# Computed minimum direct gap and volume per atom across crystals of space group Cmcm

Listed are 16 crystals of space group Cmcm together with their minimum direct gap and volume per atom. The numbers come from calculations with PBEsol, run in the unnamed plane-wave code. The mean atomic mass column is derived from the formula and is not a computed property.

| crystal | mean atomic mass (u) | minimum direct gap (eV) | volume per atom (Å³) |
|---|---|---|---|
| RbY2CuS4 | 56.9 | 1.0 | 22.541 |
| CrAg2O4 | 47.4 | 1.0 | 13.444 |
| Y2TlCuS4 | 71.7 | 1.1 | 22.035 |
| Na2CrO4 | 23.1 | 2.8 | 13.683 |
| Al4O5 | 20.9 | 1.1 | 10.304 |
| K2PbO3 | 55.6 | 1.2 | 18.675 |
| AgC2N3 | 29.0 | 2.9 | 14.616 |
| BaPIO2 | 65.4 | 2.0 | 22.198 |
| KY2CuS4 | 51.1 | 1.0 | 21.944 |
| Hf3N2O3 | 76.4 | 3.4 | 13.817 |
| Zr3N2O3 | 43.7 | 2.9 | 14.119 |
| CaPtO3 | 56.6 | 1.3 | 11.283 |
| InPbI3 | 140.5 | 1.7 | 39.131 |
| NaY2CuS4 | 49.1 | 0.9 | 20.896 |
| InBr | 97.4 | 1.0 | 30.265 |
| RbBF4 | 28.7 | 7.6 | 18.147 |

As a rough rule in this set, the larger the volume per atom, the higher the mean atomic mass, with some pairs breaking the pattern. The trend does not hold for KY2CuS4 compared with Hf3N2O3. Although KY2CuS4 has the larger volume per atom, 21.944 Å³ against 13.817 Å³, its mean atomic mass of 51.1 u is lower than the 76.4 u of Hf3N2O3. The volume per atom climbs steadily through NaY2CuS4 20.896 Å³, KY2CuS4 21.944 Å³, RbY2CuS4 22.541 Å³, where only one element changes, each time to the next one down the same group. The largest volume per atom in the table belongs to InPbI3, at 39.131 Å³. At the other end, Al4O5 has the smallest volume per atom, at 10.304 Å³. For the 8 entries that contain oxygen, the volume per atom averages 14.690 Å³. For all other entries the average is 23.697 Å³.